# Computed band gaps for crystals of space group P1

With MS2 in VASP, the band gaps were calculated for 13 crystals of space group P1, and the table collects the results. All structures used here had previously been relaxed with PBEsol. No calculation is needed for the mean atomic mass, which follows from the formula.

| crystal | band gap (eV) | mean atomic mass (u) |
|---|---|---|
| BPO4 | 6.01 | 18 |
| TaNbSb2 | 0.00 | 129 |
| Al3GaB2N6 | 4.78 | 21 |
| Rb2Au2IBr5 | 0.39 | 109 |
| Y2Sc2InN5 | 1.04 | 45 |
| K2Li8TaNbO10 | 4.37 | 26 |
| ZrW3O8 | 0.00 | 64 |
| Al3InB2N6 | 3.37 | 25 |
| ZrHf3O8 | 4.10 | 63 |
| Sn2Sb2Te5 | 0.00 | 124 |
| ScAl3B2N6 | 3.04 | 19 |
| SiO2 | 6.16 | 20 |
| Ge6Te5S | 0.44 | 92 |

On the whole, the band gap falls as the mean atomic mass rises, though not in every case. The tendency does not hold for K2Li8TaNbO10 and ScAl3B2N6: the mean atomic mass of K2Li8TaNbO10 is higher (26 u against 19 u), but its band gap, 4.37 eV, is larger than that of ScAl3B2N6, 3.04 eV.

Rb2Au2IBr5 likewise departs from the trend. With a higher mean atomic mass than ZrW3O8 (109 u against 64 u), it has a band gap that is larger, 0.39 eV against 0.00 eV. The 5 crystals that contain oxygen have a mean band gap of 4.13 eV, the others one of 1.63 eV.